The table covers 6 crystals that contain oxygen. Its columns give the exciton binding energies, computed with HSE06+BSE in VASP 6.6.1. Structural relaxation was done first, with r2SCAN+rVV10, not with the method used for the values here. One column is different: the mean atomic mass is taken from the formula, not from the calculations.

| crystal | mean atomic mass (u) | binding energy of the lowest direct exciton (eV) |
|---|---|---|
| BiFeO3 (P4mm) | 62.56 | 0.38 |
| GePb5O8 (P-1) | 88.33 | 0.42 |
| Mg2ZnGe3O6 (Pm) | 35.66 | 0.53 |
| Ge2O3 (R-3) | 38.65 | 0.59 |
| ScFeO3 (P4mm) | 29.76 | 0.73 |
| MoO3 (Pnma) | 35.99 | 1.11 |

- Compare the mean atomic mass with the exciton binding energy. In most cases the crystal whose mean atomic mass is higher has the smaller exciton binding energy.
- GePb5O8 is an exception. Its mean atomic mass is higher than that of BiFeO3 (88.33 u against 62.56 u). Yet its exciton binding energy is larger: 0.42 eV against 0.38 eV.
- With 35.66 u and 35.99 u, Mg2ZnGe3O6 and MoO3 are nearly level in mean atomic mass. In exciton binding energy they differ clearly: 0.53 eV against 1.11 eV.